# Computed ionisation energy and electron affinity for films with (11-20) faces

We calculated the ionisation energy and electron affinity of 12 films with (11-20) faces with PBEsol, running the calculations in Quantum ESPRESSO 7.5. The table gathers the results.

```
crystal	crystal structure	film	ionisation energy (eV)	electron affinity (eV)
CsRbH2(11-20)	R-3m	6.4 Å	2.898	1.1
Y2ScAlN4(11-20)	–	8 Å, Al at the surface	3.485	2.0
CaAl2Si2(11-20)	P-3m1	8.3 Å	3.919	3.6
Bi4Te3(11-20)	R-3m	8.9 Å	4.185	4.0
MgTiIn2N4(11-20)	P-6m2	3.5 Å	4.212	3.5
ScInTeS(11-20)	–	7 Å, Te at the surface	4.735	4.0
Al5Ga3In2N10(11-20)	–	8 Å, In at the surface	5.274	3.9
AlB2N3(11-20)	P3m1	8.2 Å	5.329	3.1
InAuSe2(11-20)	R3m	8.6 Å	5.457	4.4
Mg2Zn3Se2S3(11-20)	R3m	7.9 Å	6.126	3.6
AlInO3(11-20)	R3m	8.1 Å	6.565	5.0
AlGaO3(11-20)	R3m	9.2 Å	6.809	4.5
```

A crystal with a larger electron affinity will, more often than not, also have a higher ionisation energy. Bi4Te3(11-20) and AlB2N3(11-20) run against this tendency. Bi4Te3(11-20) has the larger electron affinity of the two (4.0 eV and 3.1 eV), while its ionisation energy is lower (4.185 eV and 5.329 eV). The same kind of deviation appears for ScInTeS(11-20) and Mg2Zn3Se2S3(11-20). Although ScInTeS(11-20) has the larger electron affinity of the two (4.0 eV versus 3.6 eV), its ionisation energy is lower: 4.735 eV for ScInTeS(11-20) and 6.126 eV for Mg2Zn3Se2S3(11-20).